Minimum direct gap, ionisation energy and electron affinity for films that contain oxygen: calculated values

The table below gives the minimum direct gap, ionisation energy and electron affinity of 8 films that contain oxygen, as calculated with PBE0 in the unnamed code. All structures used here had first been relaxed with r2SCAN.

```
crystal,crystal structure,film,minimum direct gap (eV),ionisation energy (eV),electron affinity (eV)
NbAlO4(010),Pbcn,5.6 Å,6.4,8.9,2.69
YPO4(110),I4_1/amd,9.7 Å,7.2,8.9,1.73
CdSnO3(11-20),R-3,8.2 Å,3.4,8.2,4.80
Sr2GaSbO6(100),I4/m,11.0 Å,3.3,7.4,4.09
SrBiClO2(100),Cmcm,11.4 Å,3.6,7.2,3.63
ZrSO(100),P4/nmm,10.7 Å,3.1,6.9,3.78
Zn2SiO4(010),Pbam,4.7 Å,4.1,6.4,2.32
KSbO3(10-11),R-3,18.2 Å,5.0,6.3,1.26
```

Of all crystals listed, YPO4(110) has the largest minimum direct gap, at 7.2 eV, and ZrSO(100) the smallest, at 3.1 eV. The minimum direct gap and the electron affinity broadly run in opposite directions: the crystals with a larger minimum direct gap mostly have a smaller electron affinity. An exception is seen with CdSnO3(11-20) and ZrSO(100): CdSnO3(11-20) has the larger minimum direct gap (3.4 eV against 3.1 eV), yet its electron affinity (4.80 eV) is larger than that of ZrSO(100) (3.78 eV).